Listed below are the elastic constant C44, elastic constant C12 and minimum optical phonon frequency of 11 crystals that contain lithium. All values were calculated with r2SCAN in GPAW 26.7.0.

| crystal | C44 (GPa) | C12 (GPa) | min. optical phonon at Γ (cm⁻¹) |
|---|---|---|---|
| Li3NbTe3Se (R3m) | 7.72 | 4 | 35.4 |
| Li2IBr (P4/mmm) | 16.77 | 10 | -78.2 |
| NaLi5Bi2 (P3m1) | 13.24 | 13 | 39.5 |
| Li2Te (antifluorite) | 22.05 | 16 | 251.6 |
| LiAlCd2Te4 (I-42m) | 20.99 | 27 | 45.4 |
| LiCdBi (half-Heusler) | 24.88 | 27 | 109.8 |
| LiAlGe (half-Heusler) | 61.28 | 27 | 297.8 |
| LiCd (Fd-3m) | 36.48 | 36 | 114.7 |
| LiZn (Fd-3m) | 50.37 | 36 | 141.9 |
| LiMgSb (half-Heusler) | 33.60 | 37 | 129.0 |
| LiInAg2 (Heusler) | 42.65 | 66 | 87.1 |

In the table, the highest elastic constant C12 belongs to LiInAg2 (66 GPa) and the lowest elastic constant C12 to Li3NbTe3Se (4 GPa). Crystals with a higher elastic constant C44 tend to have a higher elastic constant C12. LiAlGe runs against this tendency: its elastic constant C44 is higher than that of LiMgSb (61.28 GPa vs. 33.60 GPa), but its elastic constant C12 is lower (27 GPa vs. 37 GPa). Averaged over the 3 crystals that contain tellurium, the elastic constant C12 is 16 GPa. The remaining crystals average 32 GPa.

Phonon frequencies below zero in this table are imaginary frequencies. They indicate that the structure is not stable in this form.